Below are elastic constant C12, Debye temperature and mean nearest-neighbour distance of 9 crystals of space group P-3m1, all computed with MACE-MPA-0+D3(BJ) using MACE 0.3.16.

```
crystal     C12 (GPa)  elastic Debye temperature (K)  mean nearest-neighbour distance (Å)
CaMg2Bi2        27.44                         213.91                                 2.98
CaMg2As2        43.51                         383.57                                 2.71
CaMg2Sb2        32.13                         284.34                                 2.91
ScGaCu2O4       71.65                         413.14                                 1.91
Cs2ScCoBr6       9.29                         134.16                                 2.87
Mg3ZnSi2O8      97.73                         549.13                                 1.78
LaIn2SbO6       99.08                         365.78                                 2.18
Ba2CaTi3O9     111.53                         637.26                                 2.14
Sc2GaInO6      188.23                         432.58                                 2.07
```

Broadly, a crystal with a higher Debye temperature also has a higher elastic constant C12. Compared with LaIn2SbO6, ScGaCu2O4 has a higher Debye temperature (413.14 K, 365.78 K) and still a lower elastic constant C12 (71.65 GPa, 99.08 GPa).